# Table of elastic constant C44, shear modulus, elastic constant C33 and volume per atom for crystals that contain aluminium

This table gives the elastic constant C44, shear modulus, elastic constant C33 and volume per atom of 13 crystals that contain aluminium, as obtained from PBEsol calculations carried out in SIESTA.

| crystal | C44 (GPa) | shear modulus (GPa) | C33 (GPa) | volume per atom (Å³) |
|---|---|---|---|---|
| Al4Ni3Pt (R3) | 97.3 | 85 | 275.4 | 12.7 |
| AlInO3 (R-3c) | 103.0 | 93 | 317.7 | 10.0 |
| AlGaAg2Te4 (I-4) | 21.0 | 16 | 60.9 | 30.1 |
| Li2AlGaGe2 (R3m) | 46.5 | 49 | 132.6 | 17.9 |
| Al2GaP3 (I-4m2) | 60.5 | 47 | 127.1 | 20.6 |
| Al2SbAs (P3m1) | 26.6 | 33 | 127.7 | 26.2 |
| LaAlPbO4 (I4mm) | 57.2 | 70 | 234.6 | 12.9 |
| AlP (R-3m) | 32.2 | 41 | 176.4 | 21.2 |
| AlIn3Bi2P2 (R3m) | 15.5 | 17 | 86.5 | 30.2 |
| AlInO3 (R32) | 82.4 | 89 | 275.2 | 10.8 |
| Sr5AlIn4 (P4/mmm) | 33.3 | 20 | 45.3 | 32.0 |
| Al3As2P (I-4m2) | 53.7 | 41 | 112.0 | 22.3 |
| AlSb (wurtzite) | 23.1 | 29 | 110.7 | 29.6 |

Looking down the table, one sees that the volume per atom mostly runs opposite to the elastic constant C33: crystals with a higher elastic constant C33 usually have a smaller volume per atom. A comparison of Al4Ni3Pt with AlInO3 (R32) runs against this tendency: Al4Ni3Pt has a higher elastic constant C33 (275.4 GPa against 275.2 GPa), and yet its volume per atom, 12.7 Å³, is larger than the 10.8 Å³ of AlInO3 (R32). For the 3 crystals that contain oxygen, the mean elastic constant C33 comes to 275.8 GPa. The other crystals give a mean of 125.5 GPa. The elastic constant C33 ranges from 45.3 GPa for Sr5AlIn4 to 317.7 GPa for AlInO3 (R-3c).